Defect formation energy and maximum shift of a host atom in nitrogen interstitials in crystals that contain nitrogen

Calculations with PET-OMAD-S in UPET 0.3.1 give the defect formation energy and maximum shift of a host atom of the 11 nitrogen interstitials in crystals that contain nitrogen shown in the table.

```
crystal,crystal structure,defect,defect formation energy (eV),max. shift of a host atom (Å)
HfTaN2,P-6m2,"N interstitial, cell of 37 atoms",3.61,0.26
TaVN,P4/nmm,"N interstitial, cell of 25 atoms",-1.15,0.29
HfTi2N3,I4/mmm,"N interstitial, cell of 31 atoms",2.97,0.65
ZrHfN2,P-6m2,"N interstitial, cell of 37 atoms",3.02,0.65
TaMoCN,P3m1,"N interstitial, cell of 33 atoms",3.58,0.45
Ta6CN2,P312,"N interstitial, cell of 28 atoms",-1.29,0.09
WMo3N4,P-3m1,"N interstitial, cell of 33 atoms",2.48,0.54
TaNb2N3,P-6m2,"N interstitial, cell of 25 atoms",3.92,0.66
ZrHfTiN3,P3m1,"N interstitial, +1.5% biaxial strain in the (0001) plane, cell of 25 atoms",3.39,0.65
In2PN,P3m1,"N interstitial, cell of 37 atoms",1.74,0.56
Ga4P3N,P-43m,"N interstitial, cell of 33 atoms",1.51,0.68
```

Among these crystals the defect formation energy is highest for the N interstitial in TaNb2N3 (3.92 eV) and lowest for the N interstitial in Ta6CN2 (-1.29 eV). Across the table, maximum shift of a host atom does not follow defect formation energy in any evident way. The defects are neutral, and their energies refer to atoms exchanged with the pure elements.